# Volume per atom, density and formation energy for a set of crystals that contain antimony

Calculations with PBE in VASP supply the volume per atom, density and formation energy of 10 crystals that contain antimony, and these values make up the table below.

| crystal | structure | volume per atom (Å³) | density (g/cm³) | formation energy (eV/atom) |
|---|---|---|---|---|
| GaSbAsP | Pm | 25.8 | 4.8 | 0.0084 |
| GeSb2Te2Se2 | Pmm2 | 30.9 | 5.6 | -0.0732 |
| Ga5In3Sb8 | P3m1 | 32.5 | 5.3 | -0.1128 |
| AlGa2InSb4 | R3m | 31.7 | 5.0 | -0.1327 |
| AlSbP2Cl2 | P2/m | 23.1 | 3.4 | -0.2964 |
| Li2BiSbS4 | P4/mmm | 21.1 | 4.7 | -0.6491 |
| Li3Ni2SbO6 | C2/m | 9.6 | 5.1 | -1.4565 |
| Nb2BiSbO10 | Pm | 14.4 | 5.6 | -1.7893 |
| Ba2VSbO6 | Pm | 18.7 | 4.8 | -2.2682 |
| LaTiSbO6 | P312 | 13.9 | 5.4 | -2.6309 |

Of the crystals in the table, GaSbAsP has the highest formation energy, at 0.0084 eV/atom, and LaTiSbO6 the lowest, at -2.6309 eV/atom. On the whole, crystals with a larger volume per atom also have a higher formation energy. One exception is Ga5In3Sb8. Its volume per atom of 32.5 Å³ exceeds the 25.8 Å³ of GaSbAsP, while its formation energy, at -0.1128 eV/atom, is lower than that of GaSbAsP, at 0.0084 eV/atom. Grouping the table, we obtain a mean formation energy of -2.0362 eV/atom for the 4 crystals that contain oxygen and of -0.2093 eV/atom for all others.